For 7 crystals that contain arsenic we compute the band gap, minimum optical phonon frequency and maximum zone-centre phonon frequency without LO shift with r2SCAN in GPAW 26.7.0. The table gives the values.

```
crystal,band gap (eV),min. optical phonon at Γ (cm⁻¹),"max. phonon at Γ, no LO shift (cm⁻¹)"
CaAuAs (P6_3/mmc),0.0,21.2,216
ScNiAs (half-Heusler),0.6,210.9,268
CdAs2 (I4_122),0.6,53.2,257
AlIn3As4 (P-43m),0.7,52.3,330
AlIn2As3 (Imm2),0.8,59.0,344
Al2AsP (P-4m2),1.6,130.8,416
Al4As3P (P-4m2),1.7,90.1,438
```

The table shows a tendency for the band gap to increase with the maximum zone-centre phonon frequency without LO shift. Grouping the 4 crystals that contain aluminium gives a mean band gap of 1.2 eV. Outside this group the mean is 0.4 eV.